The table lists the bulk modulus, maximum zone-centre phonon frequency without LO shift, shear modulus and volume per atom of 12 crystals of four elements, calculated with MACE-MPA-0+D3(BJ) in MACE 0.3.16.

```
crystal     structure  bulk modulus (GPa)  max. phonon at Γ, no LO shift (cm⁻¹)  shear modulus (GPa)  volume per atom (Å³)
Sc3AlGaN5        I4mm               211.5                                700.60                137.1                  10.5
LuYAl2O6         Imm2               188.3                                773.30                 88.6                  10.0
Ca2TiSnO6       Fm-3m               174.6                                861.13                 60.2                  12.4
Y2Al3GaN6          Cm               150.9                                718.02                 54.9                  12.8
SrMnSeO6         P312               102.9                                651.04                 48.8                  12.8
Li2AlGaO4          Pc                95.7                                770.69                 54.2                  10.6
Li2Mg2CO          R3m                92.0                                576.58                 68.0                  10.9
In5SbAs2P2       Imm2                58.4                                315.42                 21.2                  28.6
InBi4SbTe9         Cm                36.7                                158.52                 16.6                  32.9
Bi2Sb2Te5S         Pm                32.9                                210.47                 15.8                  31.7
Ga4TeSeS2          Cm                32.5                                302.56                 19.8                  24.2
KBH8O7            P-1                21.0                               3605.08                  6.2                   9.7
```

The shear modulus was highest for Sc3AlGaN5, with 137.1 GPa, and lowest for KBH8O7, with 6.2 GPa. The shear modulus mostly rose with the bulk modulus across the table. Against this, Y2Al3GaN6 had a higher bulk modulus than Li2Mg2CO (150.9 GPa and 92.0 GPa), while its shear modulus was lower (54.9 GPa and 68.0 GPa). The 4 crystals that contain aluminium had a mean shear modulus of 83.7 GPa. The others had a mean of 32.1 GPa.